# Crystals that contain sulfur and their Young's modulus and entropy at 298 K

The Young's modulus and entropy at 298 K of 13 crystals that contain sulfur were computed with PBEsol in VASP. The table collects the results.

| crystal | Young's modulus (GPa) | entropy at 298 K (J/(K·mol of atoms)) |
|---|---|---|
| CoAsS (P2_13) | 285.30 | 22 |
| HfS (WC type) | 256.87 | 26 |
| TiS (NiAs type) | 255.71 | 21 |
| Y2SO2 (P-3m1) | 177.11 | 22 |
| Y3PbS4 (Pm-3m) | 110.79 | 35 |
| CuS2 (Pa-3) | 106.40 | 30 |
| SrCa3S4 (Pm-3m) | 96.78 | 30 |
| MgPb2S3 (P-3m1) | 84.05 | 39 |
| Sr4Se3S (Pm-3m) | 75.16 | 39 |
| La4Te3S (Pm-3m) | 72.90 | 44 |
| SnS2 (Fd-3m) | 66.74 | 30 |
| ZnHgTeS (R3m) | 54.55 | 42 |
| Cd4Se3S (P-4m2) | 43.17 | 41 |

The entropy at 298 K tends to be lower in crystals whose Young's modulus is higher. Compare MgPb2S3 and SnS2. The Young's modulus is 84.05 GPa for MgPb2S3 and 66.74 GPa for SnS2. The entropy at 298 K of MgPb2S3, 39 J/(K·mol of atoms), is nevertheless higher than that of SnS2, 30 J/(K·mol of atoms). The entropy at 298 K ranges from 21 J/(K·mol of atoms) for TiS to 44 J/(K·mol of atoms) for La4Te3S.